Calculated change in volume per atom and distance to the site's neighbours of point defects in crystals that contain gallium

The table holds calculated change in volume per atom and distance to the site's neighbours for 11 point defects in crystals that contain gallium. The method was MACE-MPA-0, and the program was MACE 0.3.16.

| crystal | crystal structure | defect | change in volume (%) | mean distance to neighbours (Å) |
|---|---|---|---|---|
| Ti2GaC | P6_3/mmc | Pb-doped, cell of 32 atoms | 1.931 | 3.005 |
| GaIn2Te3 | P-3m1 | S-doped, cell of 24 atoms | -2.126 | 2.970 |
| Ga3Pd7 | C2/m | 7.14% In | 1.740 | 2.893 |
| GaInSb2 | P3m1 | 25% Te | 3.583 | 2.843 |
| GaSb | zinc blende | Cd-doped, cell of 54 atoms | 0.687 | 2.806 |
| AlGaInAs3 | P3m1 | Cd-doped, cell of 24 atoms | 2.280 | 2.658 |
| Sc2GaN3 | Immm | S-doped, cell of 30 atoms | 4.183 | 2.442 |
| Ga3AlAs4 | P-42m | Fe-doped, −1.2% biaxial strain in the (001) plane, cell of 32 atoms | -0.598 | 2.393 |
| Ga4SbAsP2 | R3m | Si-doped, cell of 32 atoms | -0.498 | 2.377 |
| Cr2GaAuO4 | C2/m | 12.5% Rh, −1% biaxial strain in the (001) plane | 0.570 | 2.059 |
| Sc2AlGaO6 | Cm | N-doped, cell of 40 atoms | 0.540 | 1.991 |

S-doped Sc2GaN3 has the largest change in volume per atom in the table, 4.183 %. The smallest change in volume per atom belongs to S-doped GaIn2Te3, with -2.126 %. The change in volume per atom and the distance to the site's neighbours show no clear relation in this table.